**Crystals that contain lead: computed mean nearest-neighbour distance, effective electron mass, formation energy and effective hole mass**

We calculated mean nearest-neighbour distance, effective electron mass, formation energy and effective hole mass for 10 crystals that contain lead with LDA in VASP 6.6.1, and the results are collected in the table below.

| crystal | mean nearest-neighbour distance (Å) | electron mass (mₑ) | formation energy (eV/atom) | hole mass (mₑ) |
|---|---|---|---|---|
| RbKPb2Cl6 (P4/mmm) | 2.982 | 0.223 | -1.5382 | 0.14 |
| ZrTi2Pb3O9 (Cm) | 2.010 | 0.775 | -2.7292 | 0.50 |
| ZrSnPb2O6 (P4mm) | 2.122 | 0.337 | -2.2903 | 0.64 |
| Hf2SnPbO6 (Amm2) | 2.057 | 0.334 | -2.9044 | 0.54 |
| CdPbSe2 (R3m) | 2.679 | 0.448 | -0.3553 | 0.52 |
| HgPbSe2 (P3m1) | 2.693 | 0.123 | -0.1905 | 0.47 |
| BaZrSnPbO6 (Pmm2) | 2.173 | 0.469 | -2.7253 | 0.69 |
| TaPb2BiO6 (I4/m) | 2.132 | 0.376 | -2.0185 | 0.44 |
| SrTiSnPbO6 (I-4) | 2.080 | 0.620 | -2.6641 | 1.29 |
| Ba4ZrPb3O12 (Im-3m) | 2.271 | 0.244 | -2.4725 | 0.72 |

Sorting by formation energy mostly sorts by mean nearest-neighbour distance as well: crystals with a higher formation energy generally show a larger mean nearest-neighbour distance. The trend breaks for ZrSnPb2O6 and BaZrSnPbO6. With -2.2903 eV/atom against -2.7253 eV/atom, the formation energy of ZrSnPb2O6 is higher, while its mean nearest-neighbour distance of 2.122 Å is smaller than the 2.173 Å of BaZrSnPbO6. For formation energy, the mean is -2.5435 eV/atom across the 7 crystals that contain oxygen and -0.6947 eV/atom across the others.